The table covers 6 point defects in crystals that contain selenium. Their maximum shift of a host atom, outward shift of the neighbours and density of states near the Fermi level were not measured but calculated, using PBE as implemented in Quantum ESPRESSO.

| crystal | crystal structure | defect | max. shift of a host atom (Å) | mean outward shift of neighbours (Å) | DOS within 0.4 eV of the Fermi level (states/eV per atom) |
|---|---|---|---|---|---|
| Cd2SeS | R-3m | S vacancy, cell of 27 atoms | 0.2 | 0.2 | 0.125 |
| Cr2TeSe | P-3m1 | Te vacancy, cell of 31 atoms | 0.2 | 0.1 | 0.564 |
| PdSe2 | Pa-3 | Pd vacancy, cell of 23 atoms | 0.1 | 0.0 | 0.574 |
| LaSe | rock salt | Se vacancy, cell of 31 atoms | 0.0 | 0.0 | 0.651 |
| PtTeSe | P3m1 | Pt-on-Te antisite, cell of 27 atoms | 0.4 | −0.2 | 0.331 |
| TiSnSeS3 | Ima2 | Sn vacancy, cell of 23 atoms | 2.1 | −0.3 | 0.241 |

Where the maximum shift of a host atom was larger, the density of states near the Fermi level was mostly lower. An example that did not follow was the Pt-on-Te antisite in PtTeSe against the S vacancy in Cd2SeS. The maximum shift of a host atom was 0.4 Å for the Pt-on-Te antisite in PtTeSe and 0.2 Å for the S vacancy in Cd2SeS, yet the density of states near the Fermi level of the Pt-on-Te antisite in PtTeSe (0.331 states/eV per atom) was higher than that of the S vacancy in Cd2SeS (0.125 states/eV per atom). At the two ends of the range of density of states near the Fermi level stood the Se vacancy in LaSe with 0.651 states/eV per atom and the S vacancy in Cd2SeS with 0.125 states/eV per atom.